Table of effective electron mass, mean nearest-neighbour distance and energy above the bulk: sheets that contain tellurium

Below are effective electron mass, mean nearest-neighbour distance and energy above the bulk for 6 sheets that contain tellurium. The values come from PBE+D3(BJ) calculations run in GPAW.

| crystal | form | electron mass (mₑ) | mean nearest-neighbour distance (Å) | energy above the bulk (J/m²) |
|---|---|---|---|---|
| CuTe2Cl | 2 layers | 2.684 | 2.43 | 0.46 |
| Hf3TeS5 | 2 layers | 0.403 | 2.58 | 0.38 |
| Sn4TeSe4S3 | single layer | 0.318 | 2.67 | 0.36 |
| In4TeSe2S | single layer | 0.196 | 2.64 | 0.30 |
| InTe | 2 layers | 0.121 | 2.82 | 0.30 |
| Bi2TeSe2 | 2 layers | 0.093 | 2.94 | 0.43 |

Crystals with a larger mean nearest-neighbour distance mostly have a smaller effective electron mass. Sn4TeSe4S3 and In4TeSe2S go against this. Sn4TeSe4S3 has the larger mean nearest-neighbour distance (2.67 Å against 2.64 Å), yet its effective electron mass is larger: 0.318 mₑ against 0.196 mₑ. Bi2TeSe2 has the largest mean nearest-neighbour distance in the table, 2.94 Å. CuTe2Cl has the smallest, 2.43 Å.